The numbers below are calculated, not measured: formation energy and volume per atom for 18 crystals that contain lanthanum, obtained with SevenNet-0 in SevenNet. Only the mean atomic mass is not a result of the calculations, since it is just the formula weight divided by the number of atoms.

| crystal | formation energy (eV/atom) | volume per atom (Å³) | mean atomic mass (u) |
|---|---|---|---|
| LaTiAl2O6 (P4/mmm) | -2.827 | 10.242 | 33.7 |
| LaLuAl2O6 (I-42m) | -3.314 | 10.576 | 46.4 |
| LaLuAl2O6 (Pmma) | -3.315 | 10.641 | 46.4 |
| NaLaTi2O6 (P4/mmm) | -3.078 | 11.969 | 35.4 |
| NaLaTi2O6 (Amm2) | -3.078 | 12.019 | 35.4 |
| LaLuSc2O6 (P-3m1) | -3.548 | 14.281 | 50.0 |
| LaLuO3 (P-3m1) | -3.491 | 14.496 | 72.4 |
| LaNbO4 (P2_1/c) | -3.015 | 14.607 | 49.3 |
| LaHfFe4Si4 (C2/m) | -0.647 | 14.748 | 65.3 |
| La4InCuO8 (C2/m) | -2.651 | 15.295 | 61.6 |
| LaScHf2O7 (C2/c) | -3.465 | 16.581 | 59.3 |
| LaTaO4 (C2/m) | -3.202 | 16.974 | 64.0 |
| LaTaSn2O6 (Pmm2) | -2.275 | 17.557 | 65.3 |
| La4PClO4 (C2/m) | -2.978 | 20.558 | 68.6 |
| LaN (P6_3/mmc) | -1.393 | 21.062 | 76.5 |
| La2GaPd2As (Imm2) | -1.046 | 23.237 | 105.9 |
| LaCeCu2Sn2 (P-6m2) | -0.549 | 24.113 | 107.3 |
| LaBi (rock salt) | -1.060 | 36.722 | 173.9 |

As a rough rule, crystals with a larger volume per atom here also tend to have a higher mean atomic mass, though not in every case. Compare LaScHf2O7 with LaLuO3. Although LaScHf2O7 has the larger volume per atom, 16.581 Å³ against 14.496 Å³, its mean atomic mass of 59.3 u is lower than that of LaLuO3, 72.4 u. Among the 13 crystals that contain oxygen, the mean volume per atom is 14.292 Å³. The remaining crystals give 23.976 Å³. Of all the entries, LaTiAl2O6 has the smallest volume per atom (10.242 Å³), while LaBi has the largest (36.722 Å³).